The table below lists longitudinal speed of sound, minimum optical phonon frequency and bulk modulus for 15 crystals of space group P3m1, all calculated with PET-OMat-S+D3(BJ) in UPET 0.3.1.

| crystal | longitudinal speed of sound (km/s) | min. optical phonon at Γ (cm⁻¹) | bulk modulus (GPa) |
|---|---|---|---|
| ScAlGaN3 | 8.9 | 135.91 | 230.33 |
| Sc2Ga3InN6 | 7.4 | 67.44 | 200.20 |
| YScInN3 | 7.0 | 106.47 | 176.32 |
| GaInN2 | 6.2 | 109.48 | 143.32 |
| Al2Ga4As3P3 | 5.6 | 41.04 | 74.44 |
| InBSbP | 4.9 | 63.51 | 71.39 |
| GaInP2 | 5.2 | 42.92 | 70.62 |
| Ga4B2Sb3As3 | 4.3 | 25.02 | 63.87 |
| GaInAs2 | 4.3 | 40.08 | 60.69 |
| Al2Ga4Sb3As3 | 4.5 | 29.39 | 58.57 |
| MgZnSe2 | 4.4 | 49.74 | 55.25 |
| ZnCdSe2 | 3.8 | 39.04 | 54.55 |
| ZnCdHgSe3 | 3.4 | 18.36 | 51.43 |
| GaIn2Sb3 | 3.5 | 25.85 | 44.16 |
| Mg3Te2Se | 3.9 | 21.03 | 40.25 |

The longitudinal speed of sound ranges from 3.4 km/s for ZnCdHgSe3 to 8.9 km/s for ScAlGaN3. The longitudinal speed of sound and the bulk modulus mostly rise together in this table. Al2Ga4Sb3As3 runs against this tendency: its longitudinal speed of sound of 4.5 km/s is higher than that of Ga4B2Sb3As3 (4.3 km/s), yet its bulk modulus, 58.57 GPa, is lower than the 63.87 GPa of Ga4B2Sb3As3. Down one group of the periodic table, with only one element changed, the longitudinal speed of sound falls at each step: GaInN2 6.2 km/s, GaInP2 5.2 km/s, GaInAs2 4.3 km/s. Among the 3 crystals that contain scandium, the longitudinal speed of sound averages 7.8 km/s. The remaining crystals average 4.5 km/s.